The table lists the volume per atom and density of 10 crystals of space group Cm, calculated with PET-OMat-S in UPET 0.3.1. Mean atomic masses are taken from the formulas, while all other values are calculated.

```
crystal      volume per atom (Å³)  density (g/cm³)  mean atomic mass (u)
Ta3NbAsP3                    16.4             10.2                 100.4
TaNb2CO2                     11.5              9.9                  68.5
NbVW2Si5                     14.2              8.5                  72.4
Nb8As3P5                     16.8              6.9                  70.2
Y3Sc2In3N8                   13.3              6.3                  50.8
Si4Ge5Sn3C4                  17.1              5.3                  55.0
AlGa3Sb2As2                  27.0              4.8                  78.7
Zn3CdSeS3                    22.5              4.5                  60.5
Si5Ge4SnC2                   18.5              4.3                  47.8
MgCu5S6                      18.5              4.0                  44.5
```

The largest volume per atom in the table belongs to AlGa3Sb2As2 (27.0 Å³), the smallest to TaNb2CO2 (11.5 Å³). Crystals with a larger volume per atom mostly have a lower density, though not without exception.

AlGa3Sb2As2 has a larger volume per atom than MgCu5S6 (27.0 Å³ against 18.5 Å³), yet its density is higher: 4.8 g/cm³ against 4.0 g/cm³. The larger volume per atom of AlGa3Sb2As2 does not make it the less dense crystal, because its atoms are heavier on average (78.7 u against 44.5 u for MgCu5S6). Since density is mean atomic mass over volume per atom, this difference in mass decides the comparison. Averaged over the 4 crystals that contain niobium, the volume per atom is 14.7 Å³, compared with 19.5 Å³ for the rest.